Computed defect formation energy and maximum gap near the Fermi level for a set of point defects in crystals that contain sulfur

This table collects the defect formation energy and maximum gap near the Fermi level of 8 point defects in crystals that contain sulfur. The values come from PBEsol calculations carried out in GPAW.

```
crystal     crystal structure                                                defect  defect formation energy (eV)  max. gap near the Fermi level (eV)
Y2ZnS4                 spinel                    Y-on-Zn antisite, cell of 28 atoms                         -2.45                               1.069
CdZnS2                  P-4m2                      O interstitial, cell of 33 atoms                          0.00                               1.240
CdS                  wurtzite                          Cd vacancy, cell of 35 atoms                          2.75                               1.169
Mg4TeSeS2                Cmmm                          Se vacancy, cell of 31 atoms                          3.66                               0.663
NbCu3S4                 P-43m                           S vacancy, cell of 31 atoms                          3.97                               1.156
Mg6TeSe3S2               P3m1  Mg vacancy (next to 3 Se and 1 Te), cell of 47 atoms                          4.35                               1.607
Mg5ZnS6                  Cmmm            Mg vacancy (site 3 of 3), cell of 23 atoms                          5.10                               1.891
WMoS4                       –                    W vacancy, sheet, cell of 35 atoms                          7.41                               0.794
```

The W vacancy in WMoS4 shows the highest defect formation energy of the set, 7.41 eV, and the Y-on-Zn antisite in Y2ZnS4 the lowest, -2.45 eV. Knowing the maximum gap near the Fermi level of a crystal in this table says little about its defect formation energy. Dividing the table by whether the crystals contain zinc gives 3 crystals with a mean defect formation energy of 0.88 eV and a remainder with a mean of 4.43 eV.

The defects carry no charge. Atoms removed or added are exchanged with the pure elements.